In the table, 14 films with (010) faces are given with their work function and density of states near the Fermi level, which were obtained from revPBE calculations in GPAW. All structures had been relaxed beforehand, with PBEsol.

```
crystal       crystal structure    film  work function (eV)  DOS within 0.2 eV of the Fermi level (states/eV per atom)
TiIrO4(010)                Cmmm  12.9 Å                 5.8                                                       0.46
MoP2(010)                Cmc2_1  11.2 Å                 4.7                                                       0.25
NaO2(010)                  Pnnm  13.9 Å                 4.6                                                       1.13
TiPdSi2(010)             Pmc2_1   9.5 Å                 4.6                                                       0.54
NbW2Mo(010)                Cmm2   9.0 Å                 4.5                                                       0.76
AgAu(010)                  Pmmn   6.1 Å                 4.5                                                       0.35
Si2GeSn(010)                 Cm   7.7 Å                 4.3                                                       0.36
ZrTiSi4(010)               Amm2   9.0 Å                 4.2                                                       0.49
TaWSi4(010)                Cmmm  15.9 Å                 4.2                                                       0.35
Ti2SiGe(010)               C2/m   5.4 Å                 3.9                                                       0.83
AuPdSn8(010)               C222  11.5 Å                 3.9                                                       0.44
TiPtSi2(010)             Pmn2_1  11.2 Å                 3.8                                                       0.74
HfTiSi2(010)             Pmc2_1  10.2 Å                 3.8                                                       0.68
ZrNiSi2(010)             Pmn2_1  11.3 Å                 3.1                                                       0.50
```

When the density of states near the Fermi level and the work function are compared across the table, no consistent relation is found. For NaO2(010), a density of states near the Fermi level of 1.13 states/eV per atom is calculated, which is the highest in the table. The lowest density of states near the Fermi level is that of MoP2(010), 0.25 states/eV per atom.